# Crystals that contain yttrium: band gaps

The table lists 9 crystals that contain yttrium with their band gaps, calculated with r2SCAN+rVV10 in VASP 6.6.1. The crystal structures had been relaxed beforehand with LDA. The column of mean atomic mass was obtained from the formula alone.

| crystal | structure | band gap (eV) | mean atomic mass (u) |
|---|---|---|---|
| YSn3 | Cu3Au type | 0.0 | 111 |
| YScN2 | R-3m | 0.3 | 40 |
| Y2Sc6AlInN10 | P1 | 0.9 | 36 |
| YSc3InN5 | Cm | 1.1 | 41 |
| Y3AlGaIn3N8 | Cm | 1.6 | 51 |
| YNbO4 | P-4m2 | 2.1 | 41 |
| La2YScO6 | P4/mmm | 2.2 | 51 |
| YInN2 | R-3m | 2.4 | 58 |
| LuYAl2O6 | I-42m | 4.4 | 41 |

The mean atomic mass does not follow the band gap in any clear way here.